Table of band gaps for crystals of four elements

The table lists band gaps for 12 crystals of four elements, calculated with PBEsol0 in VASP 6.6.1. Relaxation of the structures was done earlier with PBE+D3(BJ). The column of mean atomic mass needs no calculation, since the formula fixes it.

| crystal | structure | mean atomic mass (u) | band gap (eV) |
|---|---|---|---|
| LaYGeI2 | P2/m | 111 | 1.21 |
| WMoTe2Se2 | P-6m2 | 115 | 1.79 |
| ScCuBr2Cl2 | Cm | 57 | 2.83 |
| TiHgCl2O2 | Pmm2 | 59 | 3.77 |
| CuSbCl2F2 | Pmn2_1 | 49 | 2.92 |
| GaCuBr2Cl2 | Cm | 61 | 2.75 |
| In4Te2SeS | P3m1 | 103 | 1.27 |
| AlCuBr2Cl2 | Cm | 54 | 3.86 |
| TiZnCl2O2 | Pmm2 | 36 | 4.20 |
| CaTiCl2O2 | Pmm2 | 32 | 3.42 |
| LaY3Ge2I4 | Pm | 106 | 1.20 |
| Ga4TeSe2S | P3m1 | 75 | 1.76 |

Broadly, a crystal with a larger band gap has a lower mean atomic mass. One case against the tendency is WMoTe2Se2 versus In4Te2SeS: band gap 1.79 eV against 1.27 eV, but mean atomic mass 115 u against 103 u, so the mean atomic mass of WMoTe2Se2 is higher. With almost equal band gaps of 1.79 eV and 1.76 eV, WMoTe2Se2 and Ga4TeSe2S still differ clearly in mean atomic mass: 115 u against 75 u.